# Calculated effective hole mass, minimum direct gap and volume per atom of crystals of four elements

We calculated the effective hole mass, minimum direct gap and volume per atom of 6 crystals of four elements with PBE, using VASP 6.6.1, and collect the results in the table below. The mean atomic mass listed in the table is not a calculated quantity but follows directly from the chemical formula.

```
crystal     structure  mean atomic mass (u)  hole mass (mₑ)  minimum direct gap (eV)  volume per atom (Å³)
BaSrMg4Sb4      P-3m1                  80.9           0.222                    1.375                 31.92
AlGa6InP8          Pm                  50.5           0.223                    1.304                 21.50
Sc2Al3InN6       C2/m                  30.8           0.456                    2.016                 10.49
Zn2GeP2I2          C2                  74.2           0.714                    0.936                 28.38
Cs3BiSbBr9       P3m1                 103.5           1.478                    2.325                 41.52
Zr2InAgO6       I-42m                  50.1           2.337                    1.121                 13.23
```

The volume per atom ranges from 10.49 Å³ for Sc2Al3InN6 to 41.52 Å³ for Cs3BiSbBr9. The order of the crystals by volume per atom reproduces their order by mean atomic mass exactly.